# On the minimum direct gap and electronic permittivity of crystals that contain oxygen

PBEsol+D3(BJ) calculations in the unnamed plane-wave code give the minimum direct gap and electronic permittivity shown below for 9 crystals that contain oxygen.

```
crystal            minimum direct gap (eV)  electronic relative permittivity
TiO2 (I4_1/amd)                        2.5                               6.7
AlAgO2 (P6_3/mmc)                      2.7                               6.1
KNbO3 (P4mm)                           2.4                               5.9
AlCuO2 (P6_3/mmc)                      2.5                               5.8
Mg2SnO4 (spinel)                       2.1                               3.9
Mg2TiO4 (spinel)                       4.6                               3.8
Mg2ZnO3 (P-3m1)                        3.3                               3.8
Mg2SiO4 (spinel)                       5.1                               3.1
MgO2 (Pa-3)                            4.2                               3.1
```

Crystals whose electronic permittivity is higher tend to have a smaller minimum direct gap. Compared with Mg2SnO4, AlAgO2 has a higher electronic permittivity (6.1, 3.9) and still a larger minimum direct gap (2.7 eV, 2.1 eV). The 5 crystals that contain magnesium have a mean electronic permittivity of 3.5, the others one of 6.1.